Reflectance at 589 nm, extinction coefficient at 193 nm and refractive index at 193 nm for a set of crystals of four elements

Here we look at 16 crystals of four elements. Their reflectance at 589 nm, extinction coefficient at 193 nm and refractive index at 193 nm were calculated in VASP with mBJ, and the table below shows the results. Before these calculations, all structures were relaxed with a different method, r2SCAN.

| crystal | structure | reflectance at 589 nm (%) | extinction coefficient at 193 nm | refractive index at 193 nm |
|---|---|---|---|---|
| Y2TaNbO8 | P2 | 12.36 | 0.8 | 2.57 |
| MgAg2GeSe4 | I-4 | 24.96 | 1.7 | 2.53 |
| ZrTiPb2O6 | P4/mmm | 18.88 | 1.5 | 2.50 |
| AlGa4In3N8 | Pm | 17.52 | 0.9 | 2.42 |
| TaNbIn2O8 | P2 | 11.86 | 0.9 | 2.37 |
| Ba2ZrTiO6 | P4/mmm | 15.29 | 1.1 | 2.36 |
| CaAu2SiS4 | I222 | 18.10 | 1.4 | 2.25 |
| Al2TeSeS | Cc | 17.67 | 2.0 | 2.25 |
| CaAg2SiS4 | I222 | 17.40 | 1.3 | 2.18 |
| LuScC3N6 | Cm | 14.48 | 1.0 | 2.11 |
| Ga2TeSeS | Cc | 20.44 | 1.8 | 2.05 |
| Mg4ZnHgO6 | P-3m1 | 10.85 | 0.4 | 1.91 |
| Mg4ZnCdO6 | P-3m1 | 7.10 | 0.3 | 1.89 |
| Ba2PdPbO4 | I4/mmm | 35.95 | 0.7 | 1.87 |
| YScC3N6 | Cm | 14.60 | 1.1 | 1.83 |
| AlGa4In3P8 | Pm | 26.46 | 2.8 | 1.66 |

If you plot the reflectance at 589 nm against the extinction coefficient at 193 nm, most points follow a rising trend, so a higher extinction coefficient at 193 nm usually means a higher reflectance at 589 nm. You can see an exception in CaAg2SiS4 and Ba2PdPbO4: CaAg2SiS4 has the higher extinction coefficient at 193 nm of the two, 1.3 compared with 0.7, and still its reflectance at 589 nm (17.40 %) is lower than that of Ba2PdPbO4 (35.95 %). Of all the crystals here, Ba2PdPbO4 has the highest reflectance at 589 nm (35.95 %), while Mg4ZnCdO6 has the lowest (7.10 %).